For each of 10 ruthenium vacancies, the outward shift of the neighbours and maximum shift of a host atom were calculated with PET-OMat-S, using UPET, and are entered in the table.

```
crystal,crystal structure,defect,mean outward shift of neighbours (Å),max. shift of a host atom (Å)
Ru,fcc,"Ru vacancy, cell of 26 atoms",0.029,0.029
RuS2,Pa-3,"Ru vacancy, cell of 23 atoms",0.054,0.055
RuMo,WC type,"Ru vacancy, +1.2% biaxial strain in the (0001) plane, cell of 35 atoms",-0.005,0.050
Ba3CaRu2O9,P6_3/mmc,"Ru vacancy, cell of 29 atoms",0.091,0.567
In2Ru,Fddd,"Ru vacancy, cell of 23 atoms",-0.006,0.077
RuSe2,Pa-3,"Ru vacancy, cell of 23 atoms",0.035,0.048
Al2Ru,I4/mmm,"Ru vacancy, cell of 26 atoms",-0.026,0.074
RuO2,P4_2/mnm,"Ru vacancy, cell of 23 atoms",0.190,0.245
TaRuN,P4/nmm,"Ru vacancy, cell of 23 atoms",-0.013,0.058
RuSb2,Pnnm,"Ru vacancy, cell of 23 atoms",-0.068,0.131
```

The outward shift of the neighbours does not follow the maximum shift of a host atom in any obvious way across these crystals. The Ru vacancy in Ba3CaRu2O9 has the largest maximum shift of a host atom, at 0.567 Å. The Ru vacancy in Ru has the smallest, at 0.029 Å.